Density of states near the Fermi level, density and volume per atom across crystals that contain silicon

For 8 crystals that contain silicon, the density of states near the Fermi level, density and volume per atom below were calculated with r2SCAN+rVV10+SOC in the unnamed code.

<table>
<tr><th>crystal</th><th>structure</th><th>DOS within 0.2 eV of the Fermi level (states/eV per atom)</th><th>density (g/cm³)</th><th>volume per atom (Å³)</th></tr>
<tr><td>BaSi2</td><td>CdI2 type</td><td>0.299</td><td>4.25</td><td>25.226</td></tr>
<tr><td>SiGe</td><td>Iba2</td><td>0.082</td><td>4.31</td><td>19.414</td></tr>
<tr><td>NbSiC2</td><td>P6_3mc</td><td>0.382</td><td>4.91</td><td>12.250</td></tr>
<tr><td>MoSiC2</td><td>P6_3mc</td><td>0.309</td><td>5.31</td><td>11.568</td></tr>
<tr><td>Si2Sn3C3</td><td>P3m1</td><td>0.253</td><td>5.45</td><td>17.085</td></tr>
<tr><td>NiPdSi2</td><td>Pmm2</td><td>0.265</td><td>7.23</td><td>12.698</td></tr>
<tr><td>WSiC2</td><td>P6_3mc</td><td>0.321</td><td>8.47</td><td>11.565</td></tr>
<tr><td>NiIrSi2</td><td>Pmm2</td><td>0.273</td><td>10.30</td><td>12.380</td></tr>
</table>

Where the volume per atom is larger, the density of states near the Fermi level is mostly lower. Compare BaSi2 and Si2Sn3C3: the volume per atom is 25.226 Å³ against 17.085 Å³, the density of states near the Fermi level 0.299 states/eV per atom against 0.253 states/eV per atom, so BaSi2 combines a larger volume per atom with a density of states near the Fermi level that is higher. The density of states near the Fermi level ranges from 0.082 states/eV per atom for SiGe to 0.382 states/eV per atom for NbSiC2. Averaged over the 4 crystals that contain carbon, the density of states near the Fermi level is 0.316 states/eV per atom. The remaining crystals average 0.230 states/eV per atom.